**Gallium-doped crystals: change in volume per atom and density of states near the Fermi level**

This table covers 9 gallium-doped crystals. For each, it gives the change in volume per atom and density of states near the Fermi level. We calculated them with r2SCAN+rVV10 in the unnamed code.

\begin{tabular}{lrrrr}
\hline
crystal & crystal structure & defect & change in volume (\%) & DOS within 0.4 eV of the Fermi level (states/eV per atom) \\
\hline
Fe3Ge & Fm-3m & Ga-doped, cell of 32 atoms & 0.2 & 0.780 \\
CaNiGe & P4/nmm & Ga-doped, cell of 24 atoms & 0.5 & 0.709 \\
Nb4Sn3 & I4/mmm & Ga-doped, cell of 35 atoms & -0.8 & 0.535 \\
ThRh2Si2 & I4/mmm & Ga-doped, cell of 25 atoms & 0.7 & 0.497 \\
LiNiCu2 & P4/mmm & Ga-doped, cell of 32 atoms & 0.6 & 0.403 \\
Al3In & R-3m & Ga-doped, −1.5\% biaxial strain in the (111) plane, cell of 36 atoms & -0.8 & 0.383 \\
Al7Cu & P2/m & Ga-doped, cell of 32 atoms & 0.1 & 0.359 \\
Rh3Se8 & R-3 & Ga-doped, cell of 33 atoms & 1.1 & 0.352 \\
Al2Pt & antifluorite & Ga-doped, cell of 48 atoms & 0.3 & 0.352 \\
\hline
\end{tabular}

We find no clear link between the change in volume per atom and the density of states near the Fermi level here.